## Table of density, lattice parameter a and Fermi velocity for crystals of space group R3m that contain boron

This page collects the density, lattice parameter a and Fermi velocity of 13 crystals of space group R3m that contain boron, as calculated with PBEsol in VASP.

```
crystal  density (g/cm³)  a (Å)  mean Fermi velocity (×10⁵ m/s)
AlBSbAs              4.7   3.84                            4.75
NbSi2B               4.9   3.12                            5.32
GaBSbP               5.4   3.17                           10.19
BSbAsP               5.5   3.16                           12.80
B2SbN                5.5   3.20                            4.82
VGe2B                6.3   3.08                            5.12
BSbN2                6.3   2.89                            4.97
NbGe2B               6.9   3.19                            6.59
NbSn2B               7.6   3.30                            4.90
InBBi2               8.5   3.62                            6.83
TaGe2B               9.3   3.18                            7.39
TiWBC               10.1   3.08                            4.50
NbPb2B              10.4   3.35                            4.78
```

There is no clear trend linking the Fermi velocity to the density in this set. The Fermi velocity is highest for BSbAsP and lowest for TiWBC, at 12.80 ×10⁵ m/s and 4.50 ×10⁵ m/s respectively. The Fermi velocity of B2SbN and of NbPb2B is nearly identical, at 4.82 ×10⁵ m/s and 4.78 ×10⁵ m/s, yet the density is 5.5 g/cm³ for B2SbN and 10.4 g/cm³ for NbPb2B.